The following table gives the maximum zone-centre phonon frequency without LO shift, mean nearest-neighbour distance and formation energy for 8 crystals of space group P2/c. The values are results of MACE-MPA-0 calculations run in MACE.

```
crystal,"max. phonon at Γ, no LO shift (cm⁻¹)",mean nearest-neighbour distance (Å),formation energy (eV/atom)
ZrHfSi4,290.88,2.64,-0.4987
HfTaSi4,340.37,2.60,-0.4475
TiNiSi4,403.09,2.36,-0.3085
HfNiSi4,360.27,2.32,-0.2506
ZrNiSi4,378.07,2.30,-0.3025
MgZnPbN2,498.60,2.22,0.0238
NbGeO4,578.99,1.94,-2.1467
HfGeO4,740.82,1.93,-2.6792
```

Among the entries, HfGeO4 has the highest maximum zone-centre phonon frequency without LO shift, at 740.82 cm⁻¹, and ZrHfSi4 has the lowest maximum zone-centre phonon frequency without LO shift, at 290.88 cm⁻¹. In general, the maximum zone-centre phonon frequency without LO shift is lower where the mean nearest-neighbour distance is larger. Against this tendency, TiNiSi4 has a larger mean nearest-neighbour distance than HfNiSi4 (2.36 Å and 2.32 Å) but a higher maximum zone-centre phonon frequency without LO shift (403.09 cm⁻¹ and 360.27 cm⁻¹).